This table collects surface energy, work function and mean nearest-neighbour distance for 10 films with (001) faces, each calculated with PBE in VASP.

| crystal | crystal structure | film | surface energy (J/m²) | work function (eV) | mean nearest-neighbour distance (Å) |
|---|---|---|---|---|---|
| Ti2N(001) | I4_1/amd | 6.7 Å | 1.87 | 3.52 | 2.05 |
| Pt(001) | fcc | 4.0 Å | 1.86 | 5.75 | 2.74 |
| Mg3Ru2(001) | P4_132 | 5.2 Å | 1.42 | 3.90 | 2.62 |
| Ta3Si5Ge(001) | C2 | 19.9 Å | 2.35 | 4.27 | 2.57 |
| Ru2SiGe(001) | P2_1 | 14.5 Å | 2.10 | 4.52 | 2.42 |
| Ag(001) | fcc | 12.4 Å | 0.80 | 4.23 | 2.91 |
| Pd(001) | fcc | 5.9 Å | 1.55 | 5.11 | 2.76 |
| Ag2Pd(001) | Immm | 4.3 Å | 0.98 | 4.45 | 2.81 |
| In(001) | bcc | 5.7 Å | 0.41 | 4.01 | 3.28 |
| Mo(001) | bcc | 6.3 Å | 3.20 | 3.84 | 2.61 |

In(001) and Ti2N(001) mark the two ends of the range in mean nearest-neighbour distance, with 3.28 Å and 2.05 Å. Crystals with a larger mean nearest-neighbour distance mostly have a lower surface energy. The trend does not hold for Mo(001) and Ti2N(001). Although the mean nearest-neighbour distance of Mo(001) is larger (2.61 Å versus 2.05 Å), its surface energy is higher (3.20 J/m² versus 1.87 J/m²). Mg3Ru2(001) and Mo(001) match closely in mean nearest-neighbour distance (2.62 Å, 2.61 Å) and still differ clearly in surface energy (1.42 J/m², 3.20 J/m²).